All values in the table are calculated results: the distance to the site's neighbours and change in volume per atom of 10 point defects in crystals that contain cadmium, obtained with PET-MAD-S 1.6 in UPET 0.3.1.

| crystal | crystal structure | defect | mean distance to neighbours (Å) | change in volume (%) |
|---|---|---|---|---|
| Cd6SnSb | P4/mmm | 16.7% Pb | 3.2442 | 4.28 |
| CdZnS2 | P3m1 | 5.56% I | 2.8619 | 2.76 |
| CdSe | wurtzite | 5.56% Sb | 2.7224 | 1.35 |
| CdHg2Te3 | C2 | 8.33% Cl | 2.7014 | -2.97 |
| ZnCdTe2 | R3m | Sb-doped, cell of 28 atoms | 2.6755 | -0.07 |
| Cd6Te2SeS3 | P3m1 | Au-doped, cell of 36 atoms | 2.6112 | -0.51 |
| HgCdSe2 | P3m1 | Au-doped, cell of 36 atoms | 2.5964 | -0.61 |
| CdS | zinc blende | Sc-doped, cell of 32 atoms | 2.4688 | -0.17 |
| Zn4CdS5 | I-4m2 | 25% Li | 2.4360 | 0.96 |
| CdSiP2 | I-42d | 25% B | 2.0156 | -5.09 |

The distance to the site's neighbours ranges from 2.0156 Å for CdSiP2 with 25% B up to 3.2442 Å for Cd6SnSb with 16.7% Pb. When we compare the change in volume per atom with the distance to the site's neighbours, we see that a larger change in volume per atom usually comes with a larger distance to the site's neighbours. Zn4CdS5 with 25% Li and CdHg2Te3 with 8.33% Cl depart from this pattern. The change in volume per atom is larger for Zn4CdS5 with 25% Li (0.96 %) than for CdHg2Te3 with 8.33% Cl (-2.97 %), yet the distance to the site's neighbours of Zn4CdS5 with 25% Li, at 2.4360 Å, is smaller than the 2.7014 Å found for CdHg2Te3 with 8.33% Cl.